Crystals that contain potassium: band gap, volume per atom and effective hole mass

Below are band gap, volume per atom and effective hole mass for 9 crystals that contain potassium. All values come from r2SCAN calculations run in VASP.

| crystal | structure | band gap (eV) | volume per atom (Å³) | hole mass (mₑ) |
|---|---|---|---|---|
| K3Bi | Fm-3m | 0.7 | 39.78 | 0.36 |
| KLuZr2O6 | Pmm2 | 4.2 | 14.69 | 2.62 |
| KTaO3 | Pnma | 2.2 | 15.22 | 1.74 |
| K2CaSiO4 | I-42m | 3.9 | 16.26 | 2.70 |
| KIn3Sb2Te2 | P-4m2 | 0.4 | 39.75 | 0.51 |
| K3LiO2 | Pn-3m | 2.1 | 19.21 | 4.08 |
| KS3Br | R3m | 1.8 | 32.45 | 2.97 |
| K6NbVSe8 | R3 | 1.6 | 31.99 | 1.20 |
| KSb | P2_1/c | 0.9 | 38.65 | 1.48 |

The volume per atom ranges from 14.69 Å³ for KLuZr2O6 to 39.78 Å³ for K3Bi. Band gap and volume per atom mostly change in opposite directions, with larger band gaps going along with smaller volumes per atom. The trend does not always hold. K3Bi has a larger band gap than KIn3Sb2Te2 (0.7 eV against 0.4 eV), yet its volume per atom is larger: 39.78 Å³ compared with 39.75 Å³. A mean volume per atom of 16.34 Å³ holds for the 4 crystals that contain oxygen. The rest average 36.52 Å³.